I calculated the density and minimum optical phonon frequency of 12 crystals of space group R3m that contain arsenic with r2SCAN, running the unnamed code, and set out the values in the table below.

```
crystal      density (g/cm³)  min. optical phonon at Γ (cm⁻¹)
GaIn3As4               5.473                            37.72
Al3GaInAs5             4.443                            41.79
ZnInAsSe               5.369                            48.23
Ga4SbAsP2              4.872                            43.80
Ga2In5As7              5.465                            26.90
In5Sb4As               5.571                            26.54
In5AsP3N               5.199                            34.68
Ga3In2As2P3            4.831                            39.92
In7Sb6As               5.573                            21.11
In5SbAs3P              5.405                            29.04
Al3In2AsP4             3.677                            45.45
AlInAsP                4.238                            74.12
```

No crystal in the table exceeds AlInAsP in minimum optical phonon frequency (74.12 cm⁻¹), and none falls below In7Sb6As (21.11 cm⁻¹). I find that minimum optical phonon frequency and density tend to move in opposite directions: where the minimum optical phonon frequency is higher, the density is usually lower. I note an exception in ZnInAsSe and Al3GaInAs5. Although ZnInAsSe has a higher minimum optical phonon frequency (48.23 cm⁻¹) than Al3GaInAs5 (41.79 cm⁻¹), its density of 5.369 g/cm³ is higher than the 4.443 g/cm³ found for Al3GaInAs5.